**Crystals of three elements compared by maximum zone-centre phonon frequency without LO shift, elastic constant C11 and Debye temperature**

Below are 10 crystals of three elements with their maximum zone-centre phonon frequency without LO shift, elastic constant C11 and Debye temperature. The values come from PET-OMAD-S calculations in UPET 0.3.1.

| crystal | structure | max. phonon at Γ, no LO shift (cm⁻¹) | C11 (GPa) | elastic Debye temperature (K) |
|---|---|---|---|---|
| Al2GaN3 | P-3m1 | 763.5 | 554.30 | 930 |
| Zr3Hf2N5 | R-3m | 553.2 | 429.11 | 551 |
| TaW2Mo | P4/mmm | 227.9 | 378.95 | 314 |
| ReMoO6 | P6/mmm | 964.9 | 371.54 | 609 |
| TiNiSn | half-Heusler | 251.7 | 229.03 | 393 |
| Sc2PC2 | I4/mmm | 931.0 | 217.48 | 598 |
| Al4CuIr | R-3m | 310.5 | 164.93 | 346 |
| ZrInCu2 | Heusler | 190.7 | 157.07 | 308 |
| Cd5TeSe4 | I-4m2 | 189.8 | 73.44 | 173 |
| CsAg4Se3 | P4/mmm | 155.4 | 46.76 | 139 |

The maximum zone-centre phonon frequency without LO shift ranges from 155.4 cm⁻¹ for CsAg4Se3 to 964.9 cm⁻¹ for ReMoO6. The maximum zone-centre phonon frequency without LO shift and the Debye temperature tend to rise together. The tendency does not hold for ReMoO6 and Al2GaN3. Although ReMoO6 has the higher maximum zone-centre phonon frequency without LO shift of the two (964.9 cm⁻¹, 763.5 cm⁻¹), its Debye temperature of 609 K is lower than the 930 K of Al2GaN3.